## Computed minimum direct gaps for crystals that contain phosphorus

Using VASP at the r2SCAN level, the minimum direct gaps were worked out for 10 crystals that contain phosphorus, as the table shows. The calculations started from structures that had already been relaxed with PBE. The average atomic mass came from the formula alone, not from the calculations.

```
crystal     structure  minimum direct gap (eV)  mean atomic mass (u)
In5As3P2          R3m                     0.18                  86.1
MnP4              P-1                     0.72                  35.8
Al7Sb3As3P         P1                     2.01                  57.8
Ga3In2P5           Cm                     1.40                  59.4
In6AsP5          Pmm2                     0.64                  76.6
Ga2In3P5        I-4m2                     1.16                  63.9
Tl3PBr6         Fm-3m                     0.82                 112.4
Ga4Sb2AsP       P-42m                     0.16                  78.5
AlGa5P6            Cm                     2.04                  46.8
KNaP2O6            R3                     5.32                  22.0
```

Broadly, the crystals with the larger minimum direct gaps were those with the lower mean atomic masses. One exception was Ga3In2P5 compared with MnP4. Its minimum direct gap was larger, at 1.40 eV versus 0.72 eV, but its mean atomic mass, at 59.4 u, was higher than the 35.8 u of MnP4. The minimum direct gap ranged from 0.16 eV for Ga4Sb2AsP to 5.32 eV for KNaP2O6.